Calculations with PBEsol, carried out in ABINIT, provide the density of states near the Fermi level, work function and surface energy of the 10 films with (010) faces listed in the table below.

| crystal | crystal structure | film | DOS within 0.2 eV of the Fermi level (states/eV per atom) | work function (eV) | surface energy (J/m²) |
|---|---|---|---|---|---|
| Nb2AsP(010) | Imm2 | 6.8 Å | 0.6 | 4.667 | 2.672 |
| ZrTiC2(010) | Pmmn | 9.0 Å | 0.2 | 4.192 | 1.740 |
| Ba3Al2Si2(010) | Immm | 7.5 Å | 0.8 | 3.159 | 0.808 |
| TiNbMo2(010) | Imm2 | 6.6 Å | 1.3 | 4.606 | 2.748 |
| Hf2TiC3(010) | Immm | 6.8 Å | 0.2 | 4.184 | 1.903 |
| PdPt5Ge3(010) | Amm2 | 5.8 Å | 0.5 | 5.138 | 1.637 |
| WMo(010) | Cmme | 8.9 Å | 0.8 | 4.787 | 3.321 |
| CeSi(010) | Pnma | 5.8 Å | 4.0 | 3.243 | 1.212 |
| NbWMo(010) | Fmm2 | 4.5 Å | 1.1 | 4.584 | 3.000 |
| ZrSi(010) | Cmcm | 9.9 Å | 0.9 | 3.249 | 2.244 |

Within this table, the density of states near the Fermi level and the work function show no clear relation to each other. A mean density of states near the Fermi level of 1.9 states/eV per atom is found for the 3 crystals that contain silicon, compared with 0.7 states/eV per atom for the rest of the table.